For 7 crystals of space group C2 we have calculated the density, volume per atom and band gap with PBEsol, using SIESTA 5.4.2, and the results are collected in the following table. We should add that the mean atomic mass does not come from the calculations, since it is fixed by the chemical formula alone.

```
crystal       density (g/cm³)  mean atomic mass (u)  volume per atom (Å³)  band gap (eV)
TaNb7C4N4                8.81                    58                 11.02           0.00
Ge3Pb2C5                 7.99                    69                 14.39           1.26
Sn9Pb                    7.60                   128                 27.88           0.00
ZnIn4CdSe8               5.46                    91                 27.56           0.85
ZnGa4CdSe8               5.21                    78                 24.80           1.37
Mg4Hg2Te4SeS             4.97                    93                 31.15           1.13
ZnAl4CdSe8               4.41                    66                 24.69           2.15
```

Consider ZnAl4CdSe8 2.15 eV, ZnGa4CdSe8 1.37 eV, ZnIn4CdSe8 0.85 eV. Here one element moves down its group of the periodic table, and the band gap drops steadily from one member to the next. In most cases, a crystal with a larger band gap has a lower density, though this should be read as a tendency rather than a strict rule. The tendency does not hold for Ge3Pb2C5 and ZnIn4CdSe8. With a larger band gap (1.26 eV against 0.85 eV), Ge3Pb2C5 still has a higher density (7.99 g/cm³ against 5.46 g/cm³).